# Data for films that contain zirconium: electron affinity, band gap and ionisation energy

Below are 13 films that contain zirconium with their electron affinity, band gap and ionisation energy. All values are calculated, with HSE06@PBE in GPAW 26.7.0. I had relaxed the crystal structures with PBEsol before these calculations.

\begin{tabular}{lrrrrr}
\hline
crystal & crystal structure & film & electron affinity (eV) & band gap (eV) & ionisation energy (eV) \\
\hline
BaZrS3(100) & Pnma & 3.5 Å & 3.5 & 1.904 & 5.37 \\
ZrO2(001) & I4\_1/amd & 13.3 Å & 2.0 & 5.098 & 7.14 \\
ZrHfS4(010) & P2\_1/c & 12.5 Å & 5.0 & 1.937 & 6.95 \\
BaLa2ZrO6(001) & P2\_1/c & 9.0 Å & 1.4 & 3.968 & 5.42 \\
ZrHfO4(001) & – & 8 Å, O at the surface & 2.4 & 5.136 & 7.55 \\
ZrS2(001) & P2\_1/c & 9.3 Å & 3.8 & 2.063 & 5.86 \\
ZrSi3O8(100) & Cmmm & 9.1 Å & 4.2 & 3.915 & 8.10 \\
ZrSiO4(110) & I4\_1/amd & 4.7 Å & 3.1 & 5.941 & 9.05 \\
Ba2ZrO4(001) & I4/mmm & 6.7 Å & 0.9 & 3.992 & 4.94 \\
ZrSiC2(10-10) & P6\_3mc & 8.6 Å & 2.7 & 0.778 & 3.44 \\
ZrGeTe4(110) & Cmc2\_1 & 11.5 Å & 3.9 & 1.107 & 4.96 \\
ZrSe2(100) & Pca2\_1 & 6.7 Å & 2.9 & 1.635 & 4.50 \\
ZrSiSeO3(110) & – & 9 Å, Se at the surface & 3.4 & 2.430 & 5.79 \\
\hline
\end{tabular}

No crystal here has a band gap above that of ZrSiO4(110) (5.941 eV) or below that of ZrSiC2(10-10) (0.778 eV). The ionisation energy tends to grow with the band gap, with some exceptions. I note Ba2ZrO4(001) and ZrHfS4(010) as one departure from the rule. The band gap of Ba2ZrO4(001) (3.992 eV) is larger than that of ZrHfS4(010) (1.937 eV), and still its ionisation energy, 4.94 eV, is lower than 6.95 eV.